## Transverse speed of sound and minimum optical phonon frequency of crystals of space group Pm

All 10 crystals of space group Pm in the table were run with MACE-MPA-0 in MACE, and the columns give transverse speed of sound and minimum optical phonon frequency.

\begin{tabular}{lrr}
\hline
crystal & transverse speed of sound (km/s) & min. optical phonon at Γ (cm⁻¹) \\
\hline
ZrNi3Si3Ge & 2.670 & 99 \\
Ni3CuAg2Sn2 & 1.811 & 52 \\
Al2Co3Ni2Cu3 & 2.968 & 79 \\
Zr3HfSi4 & 3.919 & 86 \\
Ag2AuSn & 1.161 & 37 \\
HfPt7Si8 & 2.131 & 32 \\
Si5PbN8 & 3.880 & 52 \\
Nb3Ir4WSi4 & 3.002 & 83 \\
YScAl2N4 & 3.926 & 128 \\
Fe5CoNi2B8 & 4.229 & 124 \\
\hline
\end{tabular}

For HfPt7Si8 the minimum optical phonon frequency is 32 cm⁻¹, the lowest in the set, whereas YScAl2N4 reaches 128 cm⁻¹, the highest. In general, a higher transverse speed of sound comes with a higher minimum optical phonon frequency in this table. An exception shows up with Si5PbN8, whose transverse speed of sound of 3.880 km/s is higher than that of ZrNi3Si3Ge (2.670 km/s). Its minimum optical phonon frequency, 52 cm⁻¹, is nonetheless lower than the 99 cm⁻¹ of ZrNi3Si3Ge. Between Si5PbN8 and YScAl2N4 there is little difference in transverse speed of sound (3.880 km/s vs. 3.926 km/s), but a clear one in minimum optical phonon frequency (52 cm⁻¹ vs. 128 cm⁻¹).